Below are the maximum zone-centre phonon frequency without LO shift, volume per atom and density of 8 crystals of two elements, as calculated using MS2 in VASP 6.6.1. The mean atomic mass is not a calculated result: it follows directly from the chemical formula.

```
crystal     structure  max. phonon at Γ, no LO shift (cm⁻¹)  volume per atom (Å³)  mean atomic mass (u)  density (g/cm³)
LaS         rock salt                                   263                  25.1                  85.5             5.66
LaP         rock salt                                   156                  27.5                  84.9             5.13
SrSe        rock salt                                   137                  30.8                  83.3             4.49
InN       zinc blende                                   458                  15.6                  64.4             6.84
SiGe      zinc blende                                   426                  21.4                  50.4             3.90
TiAl           P4/mmm                                   307                  16.0                  37.4             3.88
ScN       zinc blende                                   507                  14.7                  29.5             3.34
Mg2Si    antifluorite                                   285                  21.0                  25.6             2.03
```

SrSe shows the largest volume per atom in the table, at 30.8 Å³, whilst ScN shows the smallest, at 14.7 Å³. Broadly, volume per atom and maximum zone-centre phonon frequency without LO shift move in opposite directions: where the volume per atom is larger, the maximum zone-centre phonon frequency without LO shift is usually lower. This does not hold for every pair. SiGe has the larger volume per atom (21.4 Å³ against 16.0 Å³ for TiAl), yet its maximum zone-centre phonon frequency without LO shift is higher: 426 cm⁻¹ against 307 cm⁻¹.